This table collects PBEsol results for the mean nearest-neighbour distance and electronic permittivity of 18 crystals of space group C2/m. I performed the calculations with the unnamed code.

| crystal | mean nearest-neighbour distance (Å) | electronic relative permittivity |
|---|---|---|
| Y2ScInN4 | 2.32 | 9.50 |
| Sc3Ga2InN6 | 2.17 | 9.07 |
| AlGaHgSe2 | 2.69 | 7.84 |
| LaCS | 2.27 | 7.13 |
| Y2ScAg3O6 | 2.08 | 5.46 |
| CsTlO | 2.53 | 5.26 |
| KTlO | 2.44 | 5.18 |
| Ba2LaNbO6 | 2.17 | 4.94 |
| ZnCd2C3N6 | 1.50 | 4.76 |
| Ba2Ag2O3 | 2.14 | 4.71 |
| WPb2O5 | 1.98 | 4.55 |
| LaNbO4 | 1.99 | 4.49 |
| YNbO4 | 1.97 | 4.31 |
| In2Ge2O7 | 1.82 | 4.00 |
| Sc2Ge2O7 | 1.81 | 3.89 |
| Al2Ga2SiO8 | 1.78 | 3.42 |
| Lu2Si2O7 | 1.74 | 3.33 |
| Y2Si2O7 | 1.74 | 3.28 |

I find the highest electronic permittivity for Y2ScInN4 and the lowest for Y2Si2O7, at 9.50 and 3.28 respectively. I observe a tendency for the electronic permittivity to increase along with the mean nearest-neighbour distance, with some exceptions.

An exception is found for In2Ge2O7 and ZnCd2C3N6: the mean nearest-neighbour distance of In2Ge2O7 is larger (1.82 Å against 1.50 Å), yet its electronic permittivity is lower (4.00 against 4.76). Among the crystals, 13 contain oxygen. Their mean electronic permittivity is 4.37, compared with 7.66 for the others. For Sc3Ga2InN6 and Ba2Ag2O3, the electronic permittivities (9.07 and 4.71) differ clearly, although the mean nearest-neighbour distances (2.17 Å and 2.14 Å) are nearly the same.